Using GPAW with HSE06@PBE, we calculated the minimum direct gap and ionisation energy for 10 films with (010) faces. The table shows what came out. The calculations start from structures that had already been relaxed with r2SCAN.

```json
[
  {"crystal": "CaF2(010)", "crystal structure": "Pmc2_1", "film": "12.5 Å", "minimum direct gap (eV)": 8.02, "ionisation energy (eV)": 9.7},
  {"crystal": "AlGaO3(010)", "crystal structure": "Cc", "film": "11.2 Å", "minimum direct gap (eV)": 4.94, "ionisation energy (eV)": 8.5},
  {"crystal": "ZrHfO4(010)", "crystal structure": "Pc", "film": "5.0 Å", "minimum direct gap (eV)": 5.33, "ionisation energy (eV)": 8.4},
  {"crystal": "SiO2(010)", "crystal structure": "Cc", "film": "8.7 Å", "minimum direct gap (eV)": 3.73, "ionisation energy (eV)": 7.8},
  {"crystal": "Nb2O5(010)", "crystal structure": "Pmmn", "film": "19.3 Å", "minimum direct gap (eV)": 3.89, "ionisation energy (eV)": 7.0},
  {"crystal": "AlB2N3(010)", "crystal structure": "Cc", "film": "12.1 Å", "minimum direct gap (eV)": 3.87, "ionisation energy (eV)": 6.2},
  {"crystal": "Ga6As5P(010)", "crystal structure": "Cm", "film": "17.9 Å", "minimum direct gap (eV)": 1.72, "ionisation energy (eV)": 5.3},
  {"crystal": "SiGe(010)", "crystal structure": "Ama2", "film": "11.1 Å, H-capped", "minimum direct gap (eV)": 1.74, "ionisation energy (eV)": 5.1},
  {"crystal": "ZrO2(010)", "crystal structure": "P2_1/c", "film": "5.2 Å", "minimum direct gap (eV)": 3.67, "ionisation energy (eV)": 5.0},
  {"crystal": "Si3Sn(010)", "crystal structure": "Fmm2", "film": "9.6 Å, H-capped", "minimum direct gap (eV)": 1.51, "ionisation energy (eV)": 4.8}
]
```

The ionisation energy and the minimum direct gap mostly rise together here. Not every pair fits. Ga6As5P(010) has an ionisation energy of 5.3 eV and ZrO2(010) one of 5.0 eV, so the ionisation energy of Ga6As5P(010) is higher, but the minimum direct gap of Ga6As5P(010) is smaller: 1.72 eV, compared with 3.67 eV for ZrO2(010). CaF2(010) has the highest ionisation energy here, 9.7 eV, while Si3Sn(010) has the lowest ionisation energy, 4.8 eV.